Computed substitution energy, distance to the site's neighbours and change in volume per atom for point defects in crystals that contain aluminium

Listed here are substitution energy, distance to the site's neighbours and change in volume per atom for 15 point defects in crystals that contain aluminium. The values were obtained from calculations with PBEsol in the unnamed code.

| crystal | crystal structure | defect | substitution energy (eV) | mean distance to neighbours (Å) | change in volume (%) |
|---|---|---|---|---|---|
| ScAlIn2O6 | R3 | Zn-doped, cell of 40 atoms | 5.823 | 2.0778 | 1.34 |
| Y3AlN4 | R-3m | C-doped, cell of 32 atoms | 4.210 | 2.4257 | 0.74 |
| AlGa3In2N6 | P3m1 | C-doped, cell of 48 atoms | 3.433 | 1.9814 | 0.38 |
| AlSi2O6 | C222 | Ge-doped, cell of 36 atoms | 1.430 | 1.7345 | -0.72 |
| Al2Ga4As5N | Pm | Sn-doped, cell of 24 atoms | 0.940 | 2.5659 | 2.41 |
| Ti2AlPt2P | R3m | Co-doped, cell of 24 atoms | 0.569 | 2.4148 | -2.23 |
| Mn4Al11 | P-1 | Zn-doped, cell of 30 atoms | 0.556 | 2.6995 | 0.02 |
| ZrAl3 | I4/mmm | Hf-doped, cell of 32 atoms | 0.370 | 2.8846 | -0.23 |
| Mn2AlB2 | Cmmm | Fe-doped, cell of 25 atoms | 0.231 | 2.1170 | 0.34 |
| ZrCr3Al2C2 | P3m1 | Mn-doped, cell of 32 atoms | 0.058 | 1.9279 | 0.49 |
| MnAl12 | Im-3 | Fe-doped, cell of 52 atoms | 0.019 | 2.6500 | -0.12 |
| TiNbAl6 | C2/m | Ga-doped, cell of 24 atoms | -0.017 | 2.8078 | -0.25 |
| Al4CoCu2Ir | Cmm2 | Pd-doped, cell of 32 atoms | -1.079 | 2.6697 | 0.79 |
| Al2In2PN3 | Cm | O-doped, cell of 32 atoms | -2.064 | 1.8533 | 1.05 |
| AlIn3N4 | Cm | O-doped, cell of 32 atoms | -2.209 | 2.1627 | 0.64 |

The substitution energy and the distance to the site's neighbours do not appear to be related in any clear way here. Of the listed crystals, Zn-doped ScAlIn2O6 has the highest substitution energy, at 5.823 eV, and O-doped AlIn3N4 the lowest, at -2.209 eV. All defects are taken as neutral. Their energies refer to atoms exchanged with the pure elements.